To get a feel for how such data can be read, we start from a table of 8 crystals of four elements. Their effective hole mass, effective electron mass and band gap were calculated with r2SCAN+D4 in VASP. It is important to know that the atomic positions and cell shapes came from an earlier relaxation with r2SCAN+D3(BJ). The mean atomic mass in the table is not a result of the calculations. It follows directly from the chemical formula.

```
crystal       structure  hole mass (mₑ)  electron mass (mₑ)  mean atomic mass (u)  band gap (eV)
Na4SrTe2F2       P4/mmm           1.017                0.45                    53          0.899
La2SeCl2F2         R-3m           1.001                0.90                    67          3.069
GaInSeS              Cm           0.335                0.27                    74          1.551
In4TeSeS2            Cm           0.312                0.16                    91          1.003
Ga3In3Te2Se4         Cm           0.273                0.14                    94          0.904
Sb2TeSeS            R3m           0.596                0.14                    96          0.752
Bi3SbTe4S2           Cm           0.192                0.14                   132          0.555
Bi5SbTe8S            Cm           0.396                0.16                   148          0.766
```

Reading down the column, we find that the effective hole mass is largest for Na4SrTe2F2, at 1.017 mₑ, and smallest for Bi3SbTe4S2, at 0.192 mₑ. As a rule of thumb for this table, a larger effective electron mass mostly comes with a larger effective hole mass, even if not every pair of crystals follows it. We should not expect the rule to hold for every pair. For In4TeSeS2 and Sb2TeSeS, the effective electron mass values are 0.16 mₑ and 0.14 mₑ, so In4TeSeS2 has the larger one, but the effective hole mass values are 0.312 mₑ and 0.596 mₑ, and the effective hole mass of In4TeSeS2 is smaller. Averaged over the 5 crystals that contain sulfur, the effective hole mass is 0.366 mₑ. For all the other crystals, the average is 0.764 mₑ.